### Band gaps across crystals of three elements

Below you'll find band gaps for 10 crystals of three elements. These are calculated values. I used VASP 6.6.1 with B1WC. Before these runs, the structures were relaxed with a different method, HSE06. The mean atomic mass follows from the formula alone. The calculations don't give it.

```
crystal	mean atomic mass (u)	band gap (eV)
SiGeO4 (P2_1)	27.5	5.645
AlAgS2 (P3m1)	49.7	2.798
CdSnO3 (R-3)	55.8	2.539
SrCa2Te3 (C2/c)	91.8	2.429
Na3VTe4 (P-43m)	78.8	2.077
CuInS2 (R-3m)	60.6	2.070
Li3VTe4 (P-43m)	72.8	1.917
VAg3Te4 (P-43m)	110.6	1.447
GaAuS2 (I-42d)	82.7	0.926
InAgSe2 (I-42d)	95.2	0.853
```

For band gap, SiGeO4 is at the top with 5.645 eV. InAgSe2 is at the bottom with 0.853 eV. There is a rough inverse trend. A higher mean atomic mass mostly comes with a smaller band gap. The trend breaks for SrCa2Te3 and Li3VTe4. Their mean atomic masses are 91.8 u and 72.8 u, their band gaps 2.429 eV and 1.917 eV. So SrCa2Te3 has the higher mean atomic mass but a larger band gap.